Here we give the minimum direct gaps of 12 crystals of three elements. The values come from HSE06@PBE calculations in GPAW. We did not relax the structures again. They had been relaxed with r2SCAN+rVV10 before. The mean atomic mass needs no calculation. The formula fixes it.

| crystal | structure | minimum direct gap (eV) | mean atomic mass (u) |
|---|---|---|---|
| GaB2N3 | Fmm2 | 4.89 | 22.23 |
| AlGa2N3 | Fmm2 | 2.95 | 34.74 |
| GeSn3O4 | Cm | 2.58 | 61.59 |
| SnPS3 | R-3 | 2.36 | 49.17 |
| WMoS4 | P-6m2 | 2.03 | 68.01 |
| Ga2SeS | P-6m2 | 2.00 | 62.62 |
| WMoSe4 | P-6m2 | 1.78 | 99.28 |
| Ge2SeS | Pmn2_1 | 1.60 | 64.07 |
| MgPbSe2 | Cm | 1.42 | 97.36 |
| WMoTe4 | P-6m2 | 1.34 | 131.70 |
| IrTe6I3 | R-3c | 1.29 | 133.85 |
| MoTe4Br | P-1 | 1.21 | 114.38 |

Of all crystals here, GaB2N3 has the largest minimum direct gap. Its value is 4.89 eV. The smallest minimum direct gap belongs to MoTe4Br, with 1.21 eV. In most cases, a crystal with a larger minimum direct gap has a lower mean atomic mass. This is a tendency, not a law. SnPS3 and GeSn3O4 are a counterexample. With 2.58 eV against 2.36 eV, GeSn3O4 has the larger minimum direct gap. But its mean atomic mass is higher: 61.59 u, against 49.17 u for SnPS3. The minimum direct gap decreases steadily along WMoS4 2.03 eV, WMoSe4 1.78 eV, WMoTe4 1.34 eV. Here one element goes down a group of the periodic table.